Calculated volume per atom, density and band gap of crystals of space group P2_1/c

SIESTA 5.4.2 was used with LDA to calculate the volume per atom, density and band gap of the 16 crystals of space group P2_1/c tabulated below. The mean atomic mass is not a calculated result. It follows directly from the chemical formula.

```
crystal    volume per atom (Å³)  mean atomic mass (u)  density (g/cm³)  band gap (eV)
ZrSe2                     22.38                 83.06             6.16           0.24
CoCuTe4                   21.08                105.48             8.31           0.00
HfTaO4                    11.74                 70.57             9.99           0.00
Sn2SeS                    24.57                 87.11             5.89           0.51
CdSb4                     30.84                119.89             6.46           0.00
LiScTe4                   26.99                 93.72             5.77           0.00
IrBi2                     24.27                203.39            13.92           0.00
HfNbO4                    11.80                 55.90             7.87           0.00
IrP2                      14.90                 84.72             9.44           0.77
ZnNiS4                    15.18                 42.05             4.60           0.00
IrAs2                     17.33                114.02            10.93           0.82
ZrO2                      11.39                 41.07             5.99           3.53
ZnCdSe2O6                 11.67                 43.17             6.14           3.23
HfO2                      11.01                 70.16            10.58           3.91
TiO2                       9.30                 26.62             4.75           2.11
WO2                        9.70                 71.95            12.32           0.00
```

- On the whole, volume per atom and mean atomic mass rise together: where the volume per atom is larger, the mean atomic mass tends to be higher as well.
- ZnNiS4 and WO2 go against this tendency. The volume per atom of ZnNiS4 is larger (15.18 Å³ compared with 9.70 Å³), but its mean atomic mass, at 42.05 u, is lower than the 71.95 u of WO2.
- A further case is Sn2SeS, whose volume per atom (24.57 Å³) is larger than that of IrAs2 (17.33 Å³) but whose mean atomic mass (87.11 u) is lower than that of IrAs2 (114.02 u).
- Sn2SeS (24.57 Å³) and IrBi2 (24.27 Å³) are almost matched in volume per atom, yet their mean atomic mass differs noticeably, at 87.11 u and 203.39 u respectively.